# Crystals of four elements compared by net spin moments per atom

None of the numbers in this table were measured. They are the net spin moments per atom of 13 crystals of four elements, computed with LDA in SIESTA 5.4.2. The atomic positions and cell shapes come from an earlier relaxation with rVV10, a different method from the one used for the values themselves. Only the mean atomic mass does not come from the calculations, since it is determined by the formula.

<table>
<tr><th>crystal</th><th>structure</th><th>mean atomic mass (u)</th><th>net moment per atom (μB)</th></tr>
<tr><td>MnNiBr2Cl2</td><td>C2/m</td><td>57.4</td><td>1.165</td></tr>
<tr><td>TiCrBr2O2</td><td>Pmm2</td><td>48.6</td><td>0.665</td></tr>
<tr><td>Cr2SiGeTe6</td><td>R3</td><td>97.0</td><td>0.600</td></tr>
<tr><td>VCrP2Se8</td><td>C2</td><td>66.4</td><td>0.391</td></tr>
<tr><td>CoCuH4O4</td><td>P-1</td><td>19.1</td><td>0.300</td></tr>
<tr><td>VGe2SbTe5</td><td>P3m1</td><td>106.2</td><td>0.227</td></tr>
<tr><td>VGe2SbS5</td><td>P3m1</td><td>53.1</td><td>0.222</td></tr>
<tr><td>VFeP2S6</td><td>C2</td><td>36.1</td><td>0.100</td></tr>
<tr><td>Ta3VSe2S6</td><td>P3m1</td><td>78.7</td><td>0.069</td></tr>
<tr><td>VW3Se2S6</td><td>P3m1</td><td>79.4</td><td>0.064</td></tr>
<tr><td>MgTiSnTe4</td><td>R3m</td><td>100.2</td><td>0.046</td></tr>
<tr><td>ZnCuSn2O4</td><td>P4/nmm</td><td>53.8</td><td>0.001</td></tr>
<tr><td>ZrMo2Sn2S10</td><td>P-3m1</td><td>56.1</td><td>0.000</td></tr>
</table>

There is no evident pattern connecting the mean atomic mass with the net spin moment per atom among these crystals.